# Calculated minimum direct gaps for a set of crystals of space group R-3m that contain oxygen

This table gives calculated values of the minimum direct gaps for 13 crystals of space group R-3m that contain oxygen. The calculations used PBE and were carried out in GPAW. The mean atomic mass follows from the formula of each compound and is included for reference, not as a calculated result.

```
crystal      mean atomic mass (u)  minimum direct gap (eV)
LiAlO2                      16.48                    6.152
InCu7O4                     51.97                    0.314
Sn4BiSb3O14                 57.87                    2.210
RbLaO2                      64.09                    3.525
AlIn3Cd2O8                  51.73                    1.087
LaTaO4                      63.98                    3.010
NaCoO2                      28.48                    0.980
CuScO2                      35.12                    2.286
RbBiO2                      81.61                    1.626
Pb4BiSb3O14                 73.96                    1.327
LaCuO2                      58.61                    2.559
Rb2O                        62.31                    0.505
LiCoO2                      24.47                    1.061
```

The largest minimum direct gap in the table belongs to LiAlO2, with 6.152 eV. The smallest minimum direct gap is that of InCu7O4, with 0.314 eV. No evident connection between the minimum direct gap and the mean atomic mass can be discerned in these data.